**Computed distance to the site's neighbours and maximum gap near the Fermi level for point defects in crystals that contain tin**

I ran PBE calculations in SIESTA for 12 point defects in crystals that contain tin, and the table below gives the distance to the site's neighbours and maximum gap near the Fermi level that came out of them.

```
crystal,crystal structure,defect,mean distance to neighbours (Å),max. gap near the Fermi level (eV)
CdSnO3,C2/m,"Ga-doped, cell of 30 atoms",1.93,0.349
SiGeSn2O8,Cmmm,"Ga-doped, cell of 24 atoms",2.02,0.944
RbKSn2O3,R-3m,"25% Sb, +1% biaxial strain in the (0001) plane",2.07,0.874
HfGe2SnO8,I-4,6.25% F,2.13,1.378
HfSnPb2O6,Amm2,8.33% N,2.16,1.157
Ba2TiSnO6,P4mm,8.33% F,2.29,1.438
Mg2SiSnN4,I-4,25% S,2.33,0.726
TiGeSn2Se8,P-4,"Ga-doped, cell of 24 atoms",2.46,0.750
ZrSnS4,–,"25% Ga, sheet",2.62,0.474
SnSb2Te4,–,"25% P, sheet",2.88,0.508
SnPbTe2,R-3m,14.3% Sb,3.16,0.333
KSn2Cl5,I4/mcm,"Rb-doped, cell of 32 atoms",3.50,2.932
```

Between the distance to the site's neighbours and the maximum gap near the Fermi level I can see no clear relation in this table. Of all the crystals in the table, Rb-doped KSn2Cl5 has the largest maximum gap near the Fermi level, at 2.932 eV, while SnPbTe2 with 14.3% Sb has the smallest, at 0.333 eV.